## A table of work function and density of states near the Fermi level for films that contain tungsten

The table below lists the work function and density of states near the Fermi level of 16 films that contain tungsten, all calculated with WC in GPAW. The structures used here were relaxed beforehand with a different method, PBEsol.

```
crystal	crystal structure	film	work function (eV)	DOS within 0.2 eV of the Fermi level (states/eV per atom)
HfNi4W(100)	–	8 Å, Ni at the surface	4.956	0.906
Fe2Co3W(010)	–	12 Å, W at the surface	4.947	1.210
WP(110)	I4_1md	4.5 Å	4.924	0.621
WMoSi4(110)	Cmme	5.9 Å	4.895	0.445
TiW(010)	Cmmm	11.3 Å	4.709	1.378
WGe2(001)	I4/mmm	4.1 Å	4.573	1.251
TaNbWSi6(001)	–	13 Å, W at the surface	4.568	0.465
W3SbP2(11-20)	–	10 Å, Sb at the surface	4.504	0.645
W2MoSi6(001)	Fmmm	20.4 Å	4.353	0.307
WMoN(110)	I4_1md	4.5 Å	4.254	0.974
Hf3W3S2O10(010)	–	10 Å, S at the surface	4.248	0.590
Ta5Re2W5Mo3(100)	–	8 Å, Re at the surface	4.226	1.001
Hf3W3Se2O10(010)	–	10 Å, Se at the surface	4.018	0.634
ZrWC2(11-20)	P-6m2	9.3 Å	3.853	0.533
HfWO4(010)	–	10 Å, O at the surface	3.614	0.655
ZrWSi(010)	Ima2	12.5 Å	3.468	0.788
```

Among these crystals, HfNi4W(100) has the largest work function (4.956 eV). The smallest value, 3.468 eV, is found for ZrWSi(010). Comparing work function and density of states near the Fermi level in this table, no clear relation between the two appears.